## Computed band gap, refractive index and maximum zone-centre phonon frequency without LO shift for crystals of space group C2/m that contain oxygen

This table covers 8 crystals of space group C2/m that contain oxygen. Its columns give the band gap, refractive index and maximum zone-centre phonon frequency without LO shift, computed with r2SCAN using the unnamed code. The mean atomic mass is not a calculated result. It follows directly from the formula.

| crystal | band gap (eV) | long-wavelength refractive index | max. phonon at Γ, no LO shift (cm⁻¹) | mean atomic mass (u) |
|---|---|---|---|---|
| MgSb2O6 | 2.103 | 1.9 | 811 | 40.4 |
| Sr4TiSnO8 | 3.659 | 2.0 | 813 | 46.1 |
| WPb2O5 | 3.357 | 2.0 | 946 | 84.8 |
| LuNbO4 | 3.763 | 2.0 | 859 | 55.3 |
| Sr2Sb2S3O2 | 1.337 | 2.8 | 647 | 60.8 |
| Y2ScAu3O6 | 2.763 | 2.4 | 664 | 75.8 |
| Y2ScCu3O6 | 2.737 | 2.2 | 687 | 42.5 |
| Y2ScAg3O6 | 2.739 | 2.2 | 620 | 53.5 |

- In the table, WPb2O5 has the highest maximum zone-centre phonon frequency without LO shift. That value is 946 cm⁻¹. At the other end sits Y2ScAg3O6, with 620 cm⁻¹.
- The refractive index and the maximum zone-centre phonon frequency without LO shift tend to go opposite ways. A higher refractive index usually comes with a lower maximum zone-centre phonon frequency without LO shift. There can be exceptions.
- Compare WPb2O5 with MgSb2O6. The refractive index is 2.0 for WPb2O5 and 1.9 for MgSb2O6. The maximum zone-centre phonon frequency without LO shift is 946 cm⁻¹ for WPb2O5 and 811 cm⁻¹ for MgSb2O6. So here the trend breaks, since the maximum zone-centre phonon frequency without LO shift of WPb2O5 is higher.
- Now split the table. 3 crystals contain yttrium. Their mean maximum zone-centre phonon frequency without LO shift is 657 cm⁻¹. The others average 815 cm⁻¹.